Here are the band gaps of 15 crystals that contain tin, as obtained from HSE06@PBE calculations with GPAW 26.7.0. Before these calculations, the structures had been relaxed with LDA. The mean atomic mass is given by the composition, so it does not come out of the calculations.

| crystal | mean atomic mass (u) | band gap (eV) |
|---|---|---|
| SnC2O6 (C222) | 26.5 | 3.745 |
| Ca2ZrSnO6 (P4/mmm) | 38.6 | 5.446 |
| Ge3SnO8 (C2/m) | 38.7 | 3.407 |
| Ca4HfSn3O12 (P-1) | 44.3 | 5.165 |
| ZnSnO3 (C2/m) | 46.4 | 2.758 |
| SnO2 (P4_2/mnm) | 50.2 | 3.005 |
| SnO2 (P3_221) | 50.2 | 3.041 |
| Si3Sn (P-4m2) | 50.7 | 0.698 |
| Sr2ZrSnS2O4 (I4/m) | 51.3 | 4.300 |
| Sn3N4 (P6_3/m) | 58.9 | 1.462 |
| TaSn2BiO6 (I4/m) | 72.3 | 2.018 |
| HfSnS3 (Pnma) | 78.7 | 1.436 |
| HfSnN2 (Ima2) | 81.3 | 2.066 |
| PbSnS2 (P2_1/c) | 97.5 | 1.392 |
| WMo2Sn6 (C222) | 120.9 | 0.518 |

There is a tendency for the band gap to be smaller where the mean atomic mass is higher. HfSnN2 and Si3Sn go against this: the mean atomic mass of HfSnN2 is higher (81.3 u against 50.7 u), yet its band gap is larger (2.066 eV against 0.698 eV). Of all entries, Ca2ZrSnO6 has the largest band gap (5.446 eV), while the band gap of WMo2Sn6 is smallest (0.518 eV).